### The minimum direct gaps of crystals that contain carbon

Using WC in GPAW 26.7.0, we calculated the minimum direct gaps of 10 crystals that contain carbon, and the results are collected in the table below. The crystal structures had already been relaxed with PBEsol before these calculations were made. The figure for mean atomic mass is no product of the calculations: the formula fixes it.

| crystal | structure | minimum direct gap (eV) | mean atomic mass (u) |
|---|---|---|---|
| Si7GeC8 | P3m1 | 3.26 | 22.83 |
| LiBC | P6_3/mmc | 1.35 | 9.92 |
| Si5GeC6 | Cm | 1.54 | 23.76 |
| Na2Zn2SeC | P4mm | 0.67 | 44.62 |
| ZrSiC2 | R3m | 0.97 | 35.83 |
| TiSiC2 | R3m | 1.36 | 24.99 |
| Si5SnC6 | Cm | 1.19 | 27.60 |
| Si5PbC6 | Cm | 1.03 | 34.97 |
| Si5SnC6 | P3m1 | 2.38 | 27.60 |
| HfSiC2 | R3m | 1.21 | 57.65 |

Of all the crystals here, Si7GeC8 has the largest minimum direct gap, at 3.26 eV, and Na2Zn2SeC the smallest minimum direct gap, at 0.67 eV. Where the mean atomic mass is higher, the minimum direct gap is usually smaller. One pair that breaks the pattern is Si5SnC6 (P3m1) and LiBC. Although Si5SnC6 (P3m1) has a higher mean atomic mass (27.60 u, compared with 9.92 u for LiBC), its minimum direct gap is larger (2.38 eV, compared with 1.35 eV). Where only one element changes, going down a group of the periodic table, the minimum direct gap drops each time (Si5GeC6 1.54 eV, Si5SnC6 (Cm) 1.19 eV, Si5PbC6 1.03 eV).